**Computed volume per atom, shear modulus and Debye temperature, crystals that contain silver**

I used UPET with PET-MAD-S 1.6 to calculate the volume per atom, shear modulus and Debye temperature of the 10 crystals that contain silver in this table.

```
crystal      structure  volume per atom (Å³)  shear modulus (GPa)  elastic Debye temperature (K)
La4Mg3InAg8      Pm-3m                  23.5                 3.34                          81.49
CuAg5Sn6           R-3                  22.5                11.66                         143.61
K2Ag2TeSe         P4mm                  28.2                13.82                         183.13
Ag3Au3Sn2       Pmn2_1                  19.2                15.26                         139.60
AgSi4             Fmmm                  17.9                25.97                         323.44
Y2MgAg2Sn         P3m1                  23.8                27.43                         242.72
Li2Al3Ag3         Pmmm                  15.8                28.42                         302.13
MgAl2AgAu2       P-3m1                  16.9                32.57                         241.39
Cu5Ag3          I4/mmm                  13.7                45.69                         302.54
TaAgO3            R-3c                  12.0                80.91                         429.35
```

TaAgO3 has the highest shear modulus in the table, 80.91 GPa, and La4Mg3InAg8 has the lowest shear modulus, 3.34 GPa. As a rule in this table, a higher shear modulus goes together with a higher Debye temperature. An exception is MgAl2AgAu2: its shear modulus is higher than that of AgSi4 (32.57 GPa against 25.97 GPa), yet its Debye temperature is lower (241.39 K against 323.44 K).